### The maximum atomic spin moment, mean nearest-neighbour distance, surface energy and density of states near the Fermi level of films with (10-11) faces as calculated

Below are 6 films with (10-11) faces with their maximum atomic spin moment, mean nearest-neighbour distance, surface energy and density of states near the Fermi level. All values are calculated, with PBEsol in VASP.

| crystal | crystal structure | film | max. spin moment of an atom (μB) | mean nearest-neighbour distance (Å) | surface energy (J/m²) | DOS within 0.2 eV of the Fermi level (states/eV per atom) |
|---|---|---|---|---|---|---|
| Fe2O3(10-11) | R-3c | 7.8 Å | 2.59 | 1.829 | 1.65 | 0.7 |
| Co6Ir(10-11) | R-3 | 8.3 Å | 1.95 | 2.381 | 2.89 | 1.3 |
| FeNi(10-11) | R-3m | 4.3 Å | 2.77 | 2.385 | 2.56 | 1.2 |
| Ni(10-11) | hcp | 9.4 Å | 0.70 | 2.417 | 2.42 | 2.0 |
| Fe2Ni(10-11) | CdI2 type | 5.9 Å | 2.79 | 2.388 | 2.43 | 1.1 |
| Ni2Pt(10-11) | P-3m1 | 10.7 Å | 0.79 | 2.428 | 2.37 | 1.6 |

Of the crystals listed, Fe2Ni(10-11) has the largest maximum atomic spin moment (2.79 μB) and Ni(10-11) the smallest maximum atomic spin moment (0.70 μB). The maximum atomic spin moment and the density of states near the Fermi level tend to move in opposite directions, with some exceptions. The tendency does not hold for FeNi(10-11) and Fe2O3(10-11). The maximum atomic spin moment of FeNi(10-11) is larger (2.77 μB against 2.59 μB), but its density of states near the Fermi level (1.2 states/eV per atom) is higher than that of Fe2O3(10-11) (0.7 states/eV per atom). Averaged over the 3 crystals that contain iron, the maximum atomic spin moment is 2.72 μB. For the rest it is 1.15 μB.